Calculated values of mean nearest-neighbour distance, surface energy and density of states near the Fermi level are reported here for 6 films that contain nickel. All calculations used LDA as implemented in SIESTA 5.4.2.

| crystal | crystal structure | film | mean nearest-neighbour distance (Å) | surface energy (J/m²) | DOS within 0.2 eV of the Fermi level (states/eV per atom) |
|---|---|---|---|---|---|
| NiGe(100) | Pnma | 8.0 Å | 2.3383 | 2.33 | 0.529 |
| ZnNiS4(010) | P2_1/c | 5.7 Å | 2.1921 | 0.58 | 0.676 |
| TiNiGe2(100) | Pmn2_1 | 7.7 Å | 2.4354 | 1.50 | 0.599 |
| InNiAg(100) | I4mm | 7.9 Å | 2.5657 | 1.66 | 0.573 |
| Ni2Cu5(100) | C2/m | 8.2 Å | 2.4098 | 2.73 | 0.641 |
| NiAs2(100) | Pnnm | 9.5 Å | 2.2713 | 1.73 | 0.348 |

InNiAg(100) has the largest mean nearest-neighbour distance, at 2.5657 Å. ZnNiS4(010) has the smallest, at 2.1921 Å. No clear relation between surface energy and mean nearest-neighbour distance is seen in this table.